### Computed mean nearest-neighbour distance and Young's modulus of selected crystals that contain copper

The table lists the mean nearest-neighbour distance and Young's modulus of 18 crystals that contain copper, calculated with LDA in Quantum ESPRESSO.

| crystal | structure | mean nearest-neighbour distance (Å) | Young's modulus (GPa) |
|---|---|---|---|
| AlCuGe | half-Heusler | 2.4975 | 29.59 |
| CuBr | rock salt | 2.5921 | 52.89 |
| Cu2HgSiSe4 | I-42m | 2.3567 | 71.73 |
| Cu2HgSiS4 | I-42m | 2.2154 | 86.71 |
| Sc4CuAg3 | Im-3m | 2.8579 | 95.06 |
| InCuO2 | P6_3/mmc | 1.8893 | 107.37 |
| Sc4Cu3Ag | Im-3m | 2.7852 | 109.13 |
| ScInCu2O4 | P-3m1 | 1.8759 | 121.18 |
| LiCu2Ge | Heusler | 2.4773 | 129.77 |
| Al2CuRh | Heusler | 2.5492 | 151.84 |
| ScAlCu2 | Heusler | 2.6189 | 152.25 |
| HfAlCu2 | Heusler | 2.6271 | 155.50 |
| ScCuSn | half-Heusler | 2.6283 | 159.59 |
| ScAlCu2O4 | P-3m1 | 1.8554 | 162.86 |
| SrLaCu4Si4 | Cmmm | 2.5297 | 172.98 |
| TiAlCu2 | Heusler | 2.5500 | 178.18 |
| Al2CoCu | Heusler | 2.4734 | 193.26 |
| CuRu | CsCl type | 2.5028 | 224.48 |

CuRu has the highest Young's modulus in the table, 224.48 GPa, and AlCuGe has the lowest, 29.59 GPa. In this table, the Young's modulus and the mean nearest-neighbour distance show no clear relation.